Crystals that contain cobalt: net spin moments per atom

This brief covers 12 crystals that contain cobalt. The net spin moments per atom in the table come from my LDA calculations in CP2K. Before these calculations, all structures were relaxed with PBE. The mean atomic mass is not a calculated result. It follows directly from the formula.

| crystal | net moment per atom (μB) | mean atomic mass (u) |
|---|---|---|
| CrCoO3 (R32) | 0.00 | 31.8 |
| KCoO2 (I-42d) | 0.00 | 32.5 |
| FeCoB2 (P2_1/m) | 0.27 | 34.1 |
| Co2B (I4/mcm) | 0.74 | 42.9 |
| Ti2CoSi (F-43m) | 0.75 | 45.7 |
| VCo2NiSi2 (Pmc2_1) | 0.31 | 47.3 |
| Ti3Co3SiGe2 (P-62m) | 0.04 | 54.9 |
| FeCo (P2_1/m) | 2.22 | 57.4 |
| FeCo3 (P-3m1) | 1.85 | 58.2 |
| CoCu (P-3m1) | 0.83 | 61.2 |
| CoCu3Ag (Imm2) | 0.35 | 71.5 |
| Mn3Co3Sb2As (P-62m) | 1.11 | 73.3 |

The 3 crystals that contain iron have a mean net spin moment per atom of 1.45 μB. The others average 0.46 μB. Crystals with a higher mean atomic mass mostly have a larger net spin moment per atom as well, though not in every case. I note an exception in Ti3Co3SiGe2 and Co2B. The mean atomic mass is 54.9 u for Ti3Co3SiGe2 and 42.9 u for Co2B, and the net spin moment per atom is 0.04 μB and 0.74 μB, so the net spin moment per atom of Ti3Co3SiGe2 is smaller. The tendency also fails for CoCu3Ag and FeCo. I get 71.5 u and 57.4 u for the mean atomic mass, so CoCu3Ag has the higher mean atomic mass, but I get 0.35 μB and 2.22 μB for the net spin moment per atom, so its net spin moment per atom is smaller.